The following table gives the band gap on the k-point mesh and maximum atomic spin moment of 16 crystals that contain vanadium. The values are results of r2SCAN calculations carried out in VASP. Geometries were taken from a prior relaxation with PBE+U. Gaps under 0.1 eV are given as zero. These results do not indicate which of the crystals can be prepared. Some of them have so far existed only on paper.

```
crystal      structure  gap on the k-point mesh (eV)  max. spin moment of an atom (μB)
NaTi2V6O13          P1                          0.30                              2.14
V7FeO12F4         Amm2                          0.00                              4.13
Ba3MgV2O9        P-3m1                          1.53                              0.00
Sr5V3Mn2O15      P-3m1                          0.00                              3.75
V4Fe3AgO12         R-3                          0.00                              3.58
K2V2In2O7           P1                          0.00                              1.85
TaNb3V4O20          Pm                          2.19                              0.00
VCd3Fe3O8         C2/m                          0.00                              3.73
VCrFeO6         P4_2nm                          0.00                              4.03
Rb4VO4             P-1                          0.17                              0.89
V2CrTlO8        P2_1/m                          0.93                              1.14
VFe2O3F3        Pmn2_1                          0.14                              3.70
MgV2CoO7            C2                          1.33                              2.63
Ca2VMnO5          Ima2                          0.00                              3.96
La3V5SiO14          P1                          0.52                              1.89
V6AgO15F          Amm2                          0.31                              0.00
```

On the whole, the maximum atomic spin moment is smaller where the band gap on the k-point mesh is larger. An exception is MgV2CoO7: its band gap on the k-point mesh is larger than that of Rb4VO4 (1.33 eV against 0.17 eV), yet its maximum atomic spin moment is larger (2.63 μB against 0.89 μB).

A further exception is VFe2O3F3: its band gap on the k-point mesh of 0.14 eV is larger than the 0.00 eV of K2V2In2O7, yet its maximum atomic spin moment of 3.70 μB is larger than the 1.85 μB of K2V2In2O7. A mean maximum atomic spin moment of 3.83 μB is found for the 5 crystals that contain iron, and of 1.66 μB for the rest.